## Mean nearest-neighbour distance and formation energy of crystals that contain tantalum

This table covers 10 crystals that contain tantalum. Listed are mean nearest-neighbour distance and formation energy, calculated at the PBE level with VASP.

| crystal | mean nearest-neighbour distance (Å) | formation energy (eV/atom) |
|---|---|---|
| TaMo3 (P4/mmm) | 2.757 | −0.1220 |
| TaAl6Cu2Mo2 (Cm) | 2.624 | −0.1568 |
| HfTa3N4 (P4/mmm) | 2.204 | −1.0714 |
| KTaO3 (R3m) | 2.148 | −2.6747 |
| NaTaO3 (R3c) | 2.056 | −2.6650 |
| Ta3WO8 (P2/m) | 2.016 | −2.3858 |
| LaYTa2O8 (P2) | 2.005 | −3.2645 |
| Ta2W3MoN6 (P3m1) | 1.983 | −0.2849 |
| TaSiC2 (Pm) | 1.953 | 0.0586 |
| TaNbV2O10 (Amm2) | 1.780 | −2.4784 |

Across these crystals, formation energy and mean nearest-neighbour distance vary without a clear connection. Of all entries, TaMo3 shows the largest mean nearest-neighbour distance and TaNbV2O10 the smallest: 2.757 Å against 1.780 Å.